Values of mean nearest-neighbour distance and surface energy in films that contain antimony

Calculations with PET-OMat-S in UPET supplied the mean nearest-neighbour distance and surface energy of the 9 films that contain antimony shown in the table.

```json
[
  {"crystal": "InSb(11-20)", "crystal structure": "wurtzite", "film": "4.7 Å", "mean nearest-neighbour distance (Å)": 2.8306, "surface energy (J/m²)": 0.29},
  {"crystal": "Ga3SbAsP(11-20)", "crystal structure": "P3m1", "film": "4.1 Å", "mean nearest-neighbour distance (Å)": 2.4206, "surface energy (J/m²)": 0.39},
  {"crystal": "CoSbS(100)", "crystal structure": "Pmn2_1", "film": "7.2 Å", "mean nearest-neighbour distance (Å)": 2.2503, "surface energy (J/m²)": 0.95},
  {"crystal": "GaIn2Sb3(100)", "crystal structure": "I-4m2", "film": "9.2 Å", "mean nearest-neighbour distance (Å)": 2.7837, "surface energy (J/m²)": 0.37},
  {"crystal": "BaCdSbF(100)", "crystal structure": "P4/nmm", "film": "4.6 Å", "mean nearest-neighbour distance (Å)": 2.7092, "surface energy (J/m²)": 0.40},
  {"crystal": "NaZnSb(100)", "crystal structure": "P4/nmm", "film": "8.8 Å", "mean nearest-neighbour distance (Å)": 2.8545, "surface energy (J/m²)": 0.30},
  {"crystal": "CuAuSb2(10-10)", "crystal structure": "P-3m1", "film": "11.1 Å", "mean nearest-neighbour distance (Å)": 2.6827, "surface energy (J/m²)": 0.34},
  {"crystal": "AlInSbAs(11-20)", "crystal structure": "R3m", "film": "8.6 Å", "mean nearest-neighbour distance (Å)": 2.5933, "surface energy (J/m²)": 0.34},
  {"crystal": "NiSb(11-20)", "crystal structure": "NiAs type", "film": "7.8 Å", "mean nearest-neighbour distance (Å)": 2.5330, "surface energy (J/m²)": 0.94}
]
```

A higher surface energy tends to go with a smaller mean nearest-neighbour distance, although not in every case. Take BaCdSbF(100) and AlInSbAs(11-20). The surface energy of BaCdSbF(100) is higher, 0.40 J/m² against 0.34 J/m², but its mean nearest-neighbour distance, 2.7092 Å, is larger than that of AlInSbAs(11-20), 2.5933 Å. Of all entries, the largest mean nearest-neighbour distance belongs to NaZnSb(100) (2.8545 Å) and the smallest mean nearest-neighbour distance to CoSbS(100) (2.2503 Å).